# Density, mean nearest-neighbour distance and elastic constant C33 of crystals of three elements

The table below lists the density, mean nearest-neighbour distance and elastic constant C33 of 13 crystals of three elements. All values were calculated with MACE-MPA-0 using MACE 0.3.16.

| crystal | density (g/cm³) | mean nearest-neighbour distance (Å) | C33 (GPa) |
|---|---|---|---|
| Sr4LiMg (I422) | 2.44 | 3.6066 | 21.6 |
| SrCaCl4 (R-3m) | 2.73 | 2.9401 | 47.2 |
| MnZnTe2 (P-3m1) | 6.35 | 2.8967 | 71.9 |
| MgHg2Te3 (P3m1) | 6.17 | 2.8511 | 60.2 |
| La2Al8Ni (P4/mmm) | 4.18 | 2.8113 | 110.6 |
| W2Si3Ge (I4_1md) | 10.43 | 2.6137 | 561.9 |
| TiAl2Ru3 (P-3m1) | 8.01 | 2.5970 | 357.9 |
| Cd5Se4O (I4/mmm) | 6.75 | 2.5928 | 78.0 |
| MnFe2Ni (P4/mmm) | 8.39 | 2.4849 | 263.5 |
| VMoP2 (P-6m2) | 6.27 | 2.3949 | 147.5 |
| Si14GeC (P-42m) | 2.60 | 2.2455 | 111.5 |
| ReMoB2 (I4_1md) | 12.36 | 2.0649 | 436.5 |
| Ti5SnN8 (R-3m) | 4.93 | 1.9908 | 353.6 |

The elastic constant C33 ranges from 21.6 GPa for Sr4LiMg to 561.9 GPa for W2Si3Ge. Crystals with a higher elastic constant C33 tend to have a higher density as well. Si14GeC and MgHg2Te3 are one example that goes against this tendency. Si14GeC has the higher elastic constant C33 (111.5 GPa against 60.2 GPa), but its density is lower: 2.60 g/cm³ against 6.17 g/cm³. The same kind of exception appears for Ti5SnN8 and Cd5Se4O. Although the elastic constant C33 of Ti5SnN8 (353.6 GPa) is higher than that of Cd5Se4O (78.0 GPa), the density of Ti5SnN8 (4.93 g/cm³) is lower than that of Cd5Se4O (6.75 g/cm³).